# Electron affinity, minimum direct gap and ionisation energy of films that contain oxygen

Listed here are 10 films that contain oxygen together with their electron affinity, minimum direct gap and ionisation energy, which were obtained from HSE03 calculations in the unnamed plane-wave code. Structural relaxation had been carried out separately with PBEsol, prior to the calculations reported here.

```
crystal           crystal structure    film  electron affinity (eV)  minimum direct gap (eV)  ionisation energy (eV)
Y2Si2O7(110)                   C2/m  10.7 Å                    1.68                      5.6                     7.3
ZrTiO4(100)                  Pmn2_1   7.8 Å                    3.01                      5.3                     8.3
HfO2(100)                  P4_2/nmc   3.6 Å                    1.70                      5.3                     6.9
YNbO4(100)                     P2_1  15.3 Å                    3.95                      3.8                     7.7
SnO2(010)                      Pbca   4.8 Å                    5.56                      3.7                     9.3
TiO2(101)                  P4_2/mnm   9.9 Å                    4.18                      3.5                     7.6
ScInO3(11-20)                   R3c  10.8 Å                    4.11                      3.3                     7.4
ZrSeO(001)                    P2_13   5.8 Å                    3.16                      2.5                     5.7
Li2NbBiO6(11-20)                R-3   5.2 Å                    5.28                      2.4                     7.7
MgCdO2(10-10)                  R-3m   4.5 Å                    4.58                      0.2                     4.8
```

At the upper end of the range of minimum direct gap lies Y2Si2O7(110) with 5.6 eV, and at the lower end MgCdO2(10-10) with 0.2 eV. Moving to entries with a larger minimum direct gap, one usually finds that the electron affinity is smaller. Compared with ZrSeO(001), SnO2(010) has a larger minimum direct gap (3.7 eV vs. 2.5 eV) and still a larger electron affinity (5.56 eV vs. 3.16 eV), contrary to the trend.